Calculations with MACE-MPA-0 in MACE 0.3.16 gave elastic constant C13, elastic constant C11, elastic constant C12 and Young's modulus for 16 crystals that contain aluminium. The results are listed below.

| crystal | structure | C13 (GPa) | C11 (GPa) | C12 (GPa) | Young's modulus (GPa) |
|---|---|---|---|---|---|
| AlGaHg2O4 | P-3m1 | 40 | 240.2 | 102.72 | 113 |
| AlGaIn2S6 | P-6m2 | 47 | 119.6 | 80.50 | 82 |
| Al4Sn | I4/mmm | 48 | 87.6 | 44.16 | 33 |
| Al4As3P | R3m | 54 | 145.0 | 62.79 | 97 |
| AlGa2As2N | P3m1 | 60 | 116.1 | 55.00 | 88 |
| Al3Cu4 | R-3m | 72 | 161.4 | 88.83 | 99 |
| Sc2Al2InN5 | R-3m | 100 | 394.7 | 159.36 | 283 |
| YbLaAl2O6 | P-3m1 | 103 | 133.9 | 92.19 | 107 |
| CaZrAl2O6 | P4/mmm | 105 | 344.4 | 117.39 | 314 |
| Ta2AlRuPb4O12 | I4/mmm | 116 | 275.0 | 136.85 | 195 |
| Zr3Ta3Al2C4 | P3m1 | 120 | 354.8 | 116.35 | 284 |
| Al2RhMo | P4/mmm | 124 | 277.0 | 87.15 | 198 |
| HfAlCo2 | P4/mmm | 133 | 245.3 | 138.43 | 208 |
| ScAl2GaN4 | P-42m | 141 | 230.0 | 142.20 | 218 |
| Al2TeO6 | P4_2/mnm | 148 | 267.3 | 148.86 | 294 |
| Ti2TaAlW4 | P4/mmm | 169 | 271.0 | 118.28 | 124 |

CaZrAl2O6 has the highest Young's modulus in the table, 314 GPa. The lowest Young's modulus belongs to Al4Sn, with 33 GPa. Where the elastic constant C11 is higher, the Young's modulus is mostly higher too. Ti2TaAlW4 does not follow this. Its elastic constant C11 is higher than that of ScAl2GaN4, 271.0 GPa against 230.0 GPa. Yet its Young's modulus is lower: 124 GPa against 218 GPa. Al2TeO6 and Ti2TaAlW4 have nearly the same elastic constant C11, 267.3 GPa and 271.0 GPa. Their Young's modulus differs clearly: 294 GPa against 124 GPa.